### Point defects in crystals that contain gold: outward shift of the neighbours, maximum shift of a host atom and defect formation energy

Values of outward shift of the neighbours, maximum shift of a host atom and defect formation energy for 15 point defects in crystals that contain gold follow. They were calculated with PET-OMAD-S in UPET.

```
crystal	crystal structure	defect	mean outward shift of neighbours (Å)	max. shift of a host atom (Å)	defect formation energy (eV)
MgAu	CsCl type	Mg-on-Au antisite, cell of 32 atoms	0.11	0.13	2.082
CuAu5Sn6	R-3	Sn vacancy, cell of 23 atoms	0.01	0.10	1.446
NaAu2	cubic Laves	Na vacancy, cell of 23 atoms	-0.03	0.16	1.313
AuPd2Te6	P-31m	Te vacancy, cell of 26 atoms	0.06	0.74	1.265
ScAuGe	P6_3mc	Au vacancy, cell of 35 atoms	-0.17	0.24	1.238
Al5AuW2	P4/mmm	Au vacancy, cell of 31 atoms	-0.07	0.13	1.153
CuAgAu3Sn3	Pm	Au vacancy (site 3 of 3), cell of 31 atoms	-0.23	0.68	0.962
AgAuTe4	P2/c	Te vacancy (4-fold site), cell of 23 atoms	0.08	0.30	0.961
ZnAu	NiAs type	Zn vacancy, cell of 31 atoms	-0.06	0.08	0.823
AgAu7	Fm-3m	Au vacancy (next to 2 Ag and 10 Au), cell of 31 atoms	-0.05	0.08	0.665
Au2Bi	cubic Laves	Bi-on-Au antisite, cell of 24 atoms	0.07	0.14	0.663
RbIn2Au4	I4/mcm	Au-on-In antisite, cell of 28 atoms	-0.01	0.06	0.660
In3Au2Sn	R3m	Au-on-In antisite (site 1 of 3), cell of 24 atoms	0.06	0.14	0.324
Ga2InAu2	P6_3/mmc	Ga-on-In antisite, cell of 30 atoms	-0.10	0.10	0.093
InAgAu3	P3m1	In-on-Au antisite (next to 3 Ag, 6 Au and 2 In), cell of 30 atoms	0.05	0.56	-0.068
```

Maximum shift of a host atom and defect formation energy show no clear relation in this table. The mean defect formation energy is 0.252 eV among the 4 crystals that contain indium and 1.143 eV among the others. At 2.082 eV, the defect formation energy of the Mg-on-Au antisite in MgAu is the highest defect formation energy in the table. At −0.068 eV, that of the In-on-Au antisite in InAgAu3 is the lowest defect formation energy.